The table lists density of states near the Fermi level, density and volume per atom for 8 crystals of space group R-3m that contain carbon, all calculated with LDA in CP2K 2026.2.

| crystal | DOS within 0.2 eV of the Fermi level (states/eV per atom) | density (g/cm³) | volume per atom (Å³) |
|---|---|---|---|
| In4C3 | 0.1 | 7.17 | 16.39 |
| Tl4C3 | 0.2 | 10.82 | 18.71 |
| Ti5C2N3 | 0.3 | 5.45 | 9.30 |
| Zr2CN | 0.2 | 7.20 | 12.02 |
| Si3C2 | 0.2 | 3.19 | 11.26 |
| Zr2PC | 0.3 | 6.27 | 14.92 |
| Zr5C2N3 | 0.2 | 7.26 | 11.94 |
| SiC | 0.2 | 3.11 | 10.70 |

There is a general tendency for a larger volume per atom to come with a higher density. An exception is In4C3 against Zr5C2N3. Its volume per atom is larger (16.39 Å³ against 11.94 Å³), yet its density is lower (7.17 g/cm³ against 7.26 g/cm³). Reminder on the relation used: density = mean atomic mass / volume per atom, times 1.6605 for g/cm³ when mass is in u and volume in Å³. At the top of the range sits Tl4C3, with a density of 10.82 g/cm³. SiC is at the bottom with 3.11 g/cm³.